Calculated work function, mean nearest-neighbour distance and density of states near the Fermi level of films with (010) faces that contain silicon

Calculations with PBEsol in VASP gave work function, mean nearest-neighbour distance and density of states near the Fermi level for 14 films with (010) faces that contain silicon. The results are listed below.

| crystal | crystal structure | film | work function (eV) | mean nearest-neighbour distance (Å) | DOS within 0.2 eV of the Fermi level (states/eV per atom) |
|---|---|---|---|---|---|
| Ni2SiGe(010) | Pmc2_1 | 16.9 Å | 4.47 | 2.28 | 0.42 |
| NiSi(010) | – | 10 Å, Ni at the surface | 4.95 | 2.31 | 0.36 |
| Ni2PtSi3(010) | – | 10 Å, Pt at the surface | 5.06 | 2.33 | 0.29 |
| Ni2Pd3PtSi3(010) | Amm2 | 10.6 Å | 4.78 | 2.33 | 0.32 |
| PtIrSi2(010) | P2_1/m | 5.3 Å | 4.90 | 2.35 | 0.44 |
| Pd2SiGe(010) | P2_1/m | 6.9 Å | 4.58 | 2.40 | 0.36 |
| Pt2SiGe(010) | – | 12 Å, Ge at the surface | 4.72 | 2.41 | 0.45 |
| PdPtSi(010) | Amm2 | 9.3 Å | 4.88 | 2.42 | 0.27 |
| HfTiSi2(010) | Pmn2_1 | 6.6 Å | 2.94 | 2.46 | 0.52 |
| TiWSi4(010) | Amm2 | 10.0 Å | 4.64 | 2.52 | 0.58 |
| HfMoSi(010) | Pnma | 6.9 Å | 4.03 | 2.55 | 0.59 |
| ZrHfSi2(010) | Pmc2_1 | 15.7 Å | 3.92 | 2.56 | 0.57 |
| TiWSi2(010) | – | 8 Å, W at the surface | 4.36 | 2.62 | 0.69 |
| TiNbSi2(010) | – | 8 Å, Nb at the surface | 3.89 | 2.62 | 0.79 |

The density of states near the Fermi level is highest for TiNbSi2(010) (0.79 states/eV per atom) and lowest for PdPtSi(010) (0.27 states/eV per atom). Crystals with a higher density of states near the Fermi level mostly have a larger mean nearest-neighbour distance as well. Compare Ni2SiGe(010) and PdPtSi(010). For Ni2SiGe(010), the density of states near the Fermi level is 0.42 states/eV per atom, for PdPtSi(010) it is 0.27 states/eV per atom. So the density of states near the Fermi level of Ni2SiGe(010) is higher. But the mean nearest-neighbour distance of Ni2SiGe(010), 2.28 Å, is smaller than that of PdPtSi(010), 2.42 Å.